The table below lists the electron mean free path at 300 K, electron–phonon coupling constant and mean nearest-neighbour distance of 11 crystals that contain rhodium, all calculated with r2SCAN in the unnamed plane-wave code.

\begin{tabular}{lrrr}
\hline
crystal & electron mean free path at 300 K (nm) & electron–phonon coupling λ & mean nearest-neighbour distance (Å) \\
\hline
AlRh (CsCl type) & 59.82 & 0.1 & 2.58 \\
PdRhO2 (R-3m) & 19.88 & 0.1 & 2.00 \\
Rh2P (antifluorite) & 24.82 & 0.2 & 2.38 \\
Al3PtRhRu (P4mm) & 41.33 & 0.2 & 2.57 \\
AlCuRh2 (P4/mmm) & 7.33 & 0.3 & 2.56 \\
Ta3Rh (Pm-3n) & 8.57 & 0.3 & 2.64 \\
Al3Rh (Cu3Au type) & 12.25 & 0.3 & 2.72 \\
RhW (P4/mmm) & 12.86 & 0.3 & 2.74 \\
PtRhMo2 (Pmm2) & 8.61 & 0.4 & 2.73 \\
Hf2Al3Rh (R-3m) & 5.75 & 0.4 & 2.72 \\
RhRu3 (P-6m2) & 7.33 & 0.4 & 2.63 \\
\hline
\end{tabular}

Of all the entries, AlRh reaches the longest electron mean free path at 300 K and Hf2Al3Rh the shortest electron mean free path at 300 K, at 59.82 nm and 5.75 nm respectively. A tendency can be seen for the electron mean free path at 300 K to be shorter in crystals whose electron–phonon coupling constant is larger. For PtRhMo2 and AlCuRh2 the tendency does not hold. With 0.4, the electron–phonon coupling constant of PtRhMo2 is larger than the 0.3 of AlCuRh2, yet its electron mean free path at 300 K, 8.61 nm, is longer than 7.33 nm. In the comparison of Al3PtRhRu with PdRhO2, the tendency is broken once more. Here Al3PtRhRu has the larger electron–phonon coupling constant of the two, at 0.2 against 0.1, whereas its electron mean free path at 300 K of 41.33 nm is longer than the 19.88 nm of PdRhO2.